For 6 point defects in crystals that contain nitrogen, the table gives the outward shift of the neighbours, maximum atomic spin moment and gap between filled and empty levels as calculated with PBEsol in VASP 6.6.1.

| crystal | crystal structure | defect | mean outward shift of neighbours (Å) | max. spin moment of an atom (μB) | gap between filled and empty levels (eV) |
|---|---|---|---|---|---|
| Ge2N2O | Cmc2_1 | Ge vacancy, cell of 29 atoms | -0.01 | 0.65 | 0.3 |
| Sn3N4 | Fd-3m | Sn vacancy (6-fold site), cell of 27 atoms | 0.15 | 0.40 | 0.0 |
| GaAlN2 | P3m1 | Al vacancy, +0.5% biaxial strain in the (0001) plane, cell of 35 atoms | 0.24 | 0.45 | 0.2 |
| Sc2AlInN4 | P3m1 | Al vacancy, cell of 31 atoms | 0.26 | 0.36 | 0.0 |
| Al3GaIn2N6 | Cm | Al vacancy (site 2 of 3), cell of 35 atoms | 0.29 | 0.42 | 0.1 |
| Sc2AlGaN4 | I-4 | Sc vacancy (site 2 of 2), cell of 31 atoms | 0.42 | 0.15 | 0.0 |

Where the gap between filled and empty levels is larger, the maximum atomic spin moment is mostly larger as well.